# Films that contain arsenic and their calculated surface energy and mean nearest-neighbour distance

The table below lists the surface energy and mean nearest-neighbour distance of 9 films that contain arsenic, calculated with PET-OMat-S in UPET 0.3.1.

| crystal | crystal structure | film | surface energy (J/m²) | mean nearest-neighbour distance (Å) |
|---|---|---|---|---|
| Sr2As(100) | I4/mmm | 9.5 Å | 0.243 | 3.1627 |
| GaIn2Sb2As(010) | Imm2 | 13.5 Å | 0.360 | 2.6696 |
| TaAs2(100) | C2/m | 16.2 Å | 1.234 | 2.6273 |
| ZrRuAs(10-10) | P-62m | 22.7 Å | 1.839 | 2.6056 |
| ZnInAsTe(11-20) | R3m | 6.4 Å | 0.376 | 2.5596 |
| ZrCuSiAs(100) | P4/nmm | 7.3 Å | 1.537 | 2.5067 |
| Al2InAsP2(100) | Imm2 | 8.0 Å | 0.682 | 2.4045 |
| In2AsN(11-20) | P3m1 | 7.7 Å | 0.208 | 2.2624 |
| AlGaBAs3(11-20) | P3m1 | 5.8 Å | 0.451 | 2.2246 |

In the present data, the surface energy gives no reliable indication of the mean nearest-neighbour distance. Among the crystals considered, ZrRuAs(10-10) has the highest surface energy (1.839 J/m²) and In2AsN(11-20) the lowest (0.208 J/m²).